Calculations with PBE in CP2K give the band gap, mean nearest-neighbour distance and electron affinity of the 6 films with (001) faces that contain selenium shown in the table.

| crystal | crystal structure | film | band gap (eV) | mean nearest-neighbour distance (Å) | electron affinity (eV) |
|---|---|---|---|---|---|
| PbSe(001) | rock salt | 15.5 Å | 0.761 | 2.98 | 3.8 |
| Pb3Se2S(001) | Immm | 13.0 Å | 0.965 | 2.87 | 3.7 |
| Hf3Se2O4(001) | – | 8 Å, Se at the surface | 1.002 | 2.15 | 4.8 |
| Ti3Se2O4(001) | – | 7 Å, Se at the surface | 0.574 | 2.05 | 5.4 |
| Ca3Mo3Se4O8(001) | – | 8 Å, Se at the surface | 0.752 | 2.01 | 4.9 |
| Si5Se2O8(001) | – | 9 Å, Se at the surface | 2.768 | 1.69 | 3.5 |

- A larger band gap mostly goes with a smaller electron affinity in this table.
- Compare Hf3Se2O4(001) and PbSe(001): the band gap is 1.002 eV for Hf3Se2O4(001) and 0.761 eV for PbSe(001), so Hf3Se2O4(001) has the larger band gap. Its electron affinity, however, is larger: 4.8 eV against 3.8 eV.
- The electron affinity is largest for Ti3Se2O4(001) and smallest for Si5Se2O8(001), at 5.4 eV and 3.5 eV respectively.
- The band gap hardly separates PbSe(001) (0.761 eV) from Ca3Mo3Se4O8(001) (0.752 eV). The electron affinity does: 3.8 eV against 4.9 eV.